## Crystals of space group C2/m that contain silver compared by formation energy and net spin moment per atom

Using PBEsol in VASP 6.6.1, we obtained the formation energy and net spin moment per atom of 10 crystals of space group C2/m that contain silver. The table shows them. Mean atomic masses are taken from the formula alone.

```
crystal     formation energy (eV/atom)  mean atomic mass (u)  net moment per atom (μB)
Mn3CrAgO8                       -1.587                 34.82                     0.000
FeAgS2O8                        -1.247                 29.65                     0.417
CoAgAu2                          0.226                140.19                     0.429
CoCuAg2                          0.333                 84.55                     0.404
VAg4                             0.242                 96.48                     0.000
FeAgO2                          -0.824                 48.93                     0.000
Ni2Ag3                           0.183                 88.20                     0.085
Li3Co2AgO6                      -1.323                 28.55                     0.027
CrAgS2                          -0.491                 56.00                     0.000
Co2Cu2Ag                         0.274                 70.57                     0.650
```

Crystals with a higher mean atomic mass tend to have a higher formation energy. An exception is CoAgAu2. Its mean atomic mass of 140.19 u is higher than the 84.55 u of CoCuAg2. Its formation energy of 0.226 eV/atom is lower than the 0.333 eV/atom of CoCuAg2.

CoCuAg2 has the highest formation energy, 0.333 eV/atom. Mn3CrAgO8 has the lowest formation energy, -1.587 eV/atom. The 4 crystals that contain oxygen have a mean formation energy of -1.245 eV/atom. The others have a mean of 0.128 eV/atom.